This table covers 9 crystals of four elements. Their density, effective electron mass and minimum direct gap were calculated with vdW-DF-cx using SIESTA.

| crystal | structure | density (g/cm³) | electron mass (mₑ) | minimum direct gap (eV) |
|---|---|---|---|---|
| La2AlInO6 | R-3 | 6.8 | 0.635 | 4.08 |
| K4ZnHgCl8 | Pm | 2.9 | 0.820 | 3.13 |
| ZrSnPb2O6 | I4mm | 8.4 | 0.317 | 2.61 |
| MgBe3Te2S2 | R3m | 3.7 | 0.409 | 2.06 |
| TaPb2BiO6 | Pmm2 | 8.9 | 0.520 | 1.53 |
| AlCuAsCl | R3m | 3.8 | 0.202 | 1.36 |
| SnBN2Cl | I-4m2 | 4.6 | 0.214 | 0.95 |
| Sc2AlInN4 | P4/mmm | 5.4 | 0.289 | 0.83 |
| ZnCdSnO4 | Pmma | 6.5 | 0.140 | 0.42 |

The effective electron mass and the minimum direct gap mostly rise together in this table. Against the trend, TaPb2BiO6 combines a larger effective electron mass than ZrSnPb2O6 (0.520 mₑ versus 0.317 mₑ) with a smaller minimum direct gap (1.53 eV versus 2.61 eV). La2AlInO6 shows the largest minimum direct gap in the table (4.08 eV), while ZnCdSnO4 shows the smallest (0.42 eV).